## Table of band gap and effective hole mass for crystals of space group R-3m

Calculated values of the band gap and effective hole mass for 11 crystals of space group R-3m are collected in the table. The calculations used PBE in GPAW 26.7.0. The crystal structures were relaxed beforehand with PBEsol, a different method from the one used for these values. The mean atomic mass is not a result of the calculations. It follows directly from the formula.

| crystal | mean atomic mass (u) | band gap (eV) | hole mass (mₑ) |
|---|---|---|---|
| LiAgCl2 | 46.43 | 2.588 | 0.986 |
| ZnGeN2 | 41.51 | 0.817 | 0.633 |
| MgPbSe2 | 97.36 | 0.708 | 0.258 |
| ScInN2 | 46.95 | 1.902 | 0.412 |
| Mg2Pt3O8 | 58.60 | 1.779 | 1.905 |
| LiAlO2 | 16.48 | 6.470 | 1.758 |
| LiAgH2 | 29.21 | 0.300 | 0.040 |
| B | 10.81 | 1.439 | 0.282 |
| ZnSiN2 | 30.37 | 2.314 | 0.677 |
| Zn2Al3InO8 | 32.47 | 2.836 | 1.795 |
| CaPbS2 | 77.85 | 1.734 | 0.319 |

At the top of the range of effective hole mass is Mg2Pt3O8 with 1.905 mₑ. At the bottom is LiAgH2 with 0.040 mₑ. A larger band gap mostly goes with a larger effective hole mass in this table.

Compare LiAgCl2 with Mg2Pt3O8. The band gap of LiAgCl2 is larger (2.588 eV against 1.779 eV), while its effective hole mass is smaller (0.986 mₑ against 1.905 mₑ). Another case to look at is CaPbS2 compared with ZnGeN2. Although CaPbS2 has the larger band gap of the two, at 1.734 eV against 0.817 eV, its effective hole mass is smaller: 0.319 mₑ for CaPbS2, 0.633 mₑ for ZnGeN2.